For 13 point defects in crystals that contain oxygen, we calculated the distance to the site's neighbours and change in volume per atom with SevenNet-0 as implemented in SevenNet 0.13.0.

| crystal | crystal structure | defect | mean distance to neighbours (Å) | change in volume (%) |
|---|---|---|---|---|
| ZrP2O7 | Pa-3 | N-doped, cell of 40 atoms | 1.60 | 0.3 |
| CaZn2O3 | P3m1 | Fe-doped, cell of 24 atoms | 2.09 | 0.4 |
| Sc2AlGaO6 | R3 | Hf-doped, cell of 40 atoms | 2.10 | 0.3 |
| Ta2O5 | Cmmm | Zr-doped, cell of 28 atoms | 2.11 | 2.1 |
| GeO2 | P4_2/mnm | Bi-doped, cell of 24 atoms | 2.14 | 7.1 |
| Mg2Al3GaO8 | C2/m | Na-doped, cell of 28 atoms | 2.18 | 1.7 |
| La2Ti2O7 | Fd-3m | Ce-doped, cell of 44 atoms | 2.19 | −0.3 |
| AlGa3O6 | R3 | Cd-doped, cell of 40 atoms | 2.26 | 2.7 |
| MgZnO2 | C2/m | Cl-doped, cell of 32 atoms | 2.40 | 5.0 |
| Hf2CO | R-3m | 25% S | 2.41 | 4.9 |
| ZrO2 | Ccce | N-doped, −3.6% biaxial strain in the (110) plane, cell of 24 atoms | 2.43 | 0.5 |
| Li2TaNbO6 | R3 | Pb-doped, cell of 40 atoms | 2.53 | 5.5 |
| SrNb2PbO6 | P4/mmm | In-doped, cell of 40 atoms | 3.00 | −0.1 |

The largest change in volume per atom in the table belongs to Bi-doped GeO2, at 7.1 %, and the smallest change in volume per atom to Ce-doped La2Ti2O7, at −0.3 %. For these crystals, knowing the change in volume per atom says little about the distance to the site's neighbours.